### The defect formation energy and maximum gap near the Fermi level of point defects in crystals that contain phosphorus

This table covers 18 point defects in crystals that contain phosphorus. For each, the defect formation energy and maximum gap near the Fermi level were computed with PBE. VASP was used.

| crystal | crystal structure | defect | defect formation energy (eV) | max. gap near the Fermi level (eV) |
|---|---|---|---|---|
| AlP | zinc blende | Al-on-P antisite, cell of 54 atoms | 5.491 | 0.246 |
| ZnGeP2 | I-42d | Ge vacancy, cell of 31 atoms | 4.108 | 0.722 |
| Al2AsP | P-4m2 | Al-on-P antisite, cell of 32 atoms | 3.977 | 0.247 |
| Al2Ga3P5 | R3m | Ga interstitial, cell of 31 atoms | 3.555 | 1.070 |
| Al2GaP3 | Cm | Ga vacancy (site 2 of 2), cell of 23 atoms | 3.428 | 1.395 |
| AlGa3P4 | Pmm2 | P-on-Ga antisite (site 2 of 2), cell of 32 atoms | 2.748 | 0.692 |
| AlBP2 | Pm | P vacancy (site 4 of 6), cell of 23 atoms | 2.741 | 0.750 |
| GaP | R-3m | Ga interstitial, cell of 29 atoms | 2.715 | 0.610 |
| CaZnPI | R3m | Zn vacancy, cell of 27 atoms | 2.648 | 1.553 |
| BP | – | B-on-P antisite, sheet, cell of 32 atoms | 2.559 | 0.652 |
| AlGa2As2P | I-4m2 | Al-on-P antisite, +2% biaxial strain in the (001) plane, cell of 30 atoms | 2.384 | 0.481 |
| GaInP2 | Pmn2_1 | P-on-In antisite, −2.25% biaxial strain in the (001) plane, cell of 32 atoms | 2.012 | 0.266 |
| AlInAsP | Pmm2 | As-on-In antisite, cell of 32 atoms | 1.632 | 0.422 |
| GaInAsP | R3m | H interstitial, −0.75% biaxial strain in the (0001) plane, cell of 29 atoms | 1.575 | 0.205 |
| KCrP2S7 | C2 | P-on-S antisite (site 3 of 4), cell of 33 atoms | 1.494 | 0.699 |
| AlCuGe2P4 | I-4 | Cu-on-Ge antisite (site 1 of 2), cell of 32 atoms | 1.275 | 0.482 |
| Al2PN | Cm | P vacancy, −2.25% biaxial strain in the (10-10) plane, cell of 31 atoms | 1.175 | 0.221 |
| AlGa2P3 | P3m1 | Al-on-Ga antisite (site 1 of 2), cell of 54 atoms | -0.410 | 1.640 |

Of all entries, the defect formation energy of the Al-on-P antisite in AlP is highest (5.491 eV). That of the Al-on-Ga antisite in AlGa2P3 is lowest (-0.410 eV). For these crystals, the maximum gap near the Fermi level cannot be told from the defect formation energy. No clear relation is found.